# Longitudinal speed of sound, shear modulus, minimum optical phonon frequency and Debye temperature of crystals of the WC type

Values: longitudinal speed of sound, shear modulus, minimum optical phonon frequency and Debye temperature of 12 crystals of the WC type, obtained from r2SCAN calculations run in VASP 6.6.1.

| crystal | longitudinal speed of sound (km/s) | shear modulus (GPa) | min. optical phonon at Γ (cm⁻¹) | elastic Debye temperature (K) |
|---|---|---|---|---|
| VN | 10.71 | 277.4 | 552.67 | 1064.4 |
| TaN | 6.85 | 256.4 | 527.30 | 616.0 |
| NbN | 8.81 | 226.9 | 520.64 | 783.9 |
| MoN | 8.22 | 180.8 | 495.88 | 687.3 |
| WN | 6.42 | 187.6 | 473.29 | 523.2 |
| NbC | 7.35 | 94.6 | 460.84 | 524.8 |
| MoP | 7.63 | 146.6 | 395.82 | 607.3 |
| NbP | 7.39 | 119.5 | 312.13 | 564.9 |
| VSe | 6.29 | 98.7 | 293.73 | 497.4 |
| TiSe | 6.23 | 86.6 | 254.43 | 479.4 |
| ZrSe | 5.73 | 78.3 | 227.29 | 405.4 |
| HfSe | 4.76 | 84.3 | 209.72 | 339.6 |

- The minimum optical phonon frequency is highest for VN, at 552.67 cm⁻¹, and lowest for HfSe, at 209.72 cm⁻¹.
- The shear modulus mostly rises with the minimum optical phonon frequency: a higher minimum optical phonon frequency tends to come with a higher shear modulus.
- Compare NbC and NbP: the minimum optical phonon frequency is 460.84 cm⁻¹ against 312.13 cm⁻¹, so higher for NbC, but the shear modulus of NbC, 94.6 GPa, is lower than the 119.5 GPa of NbP.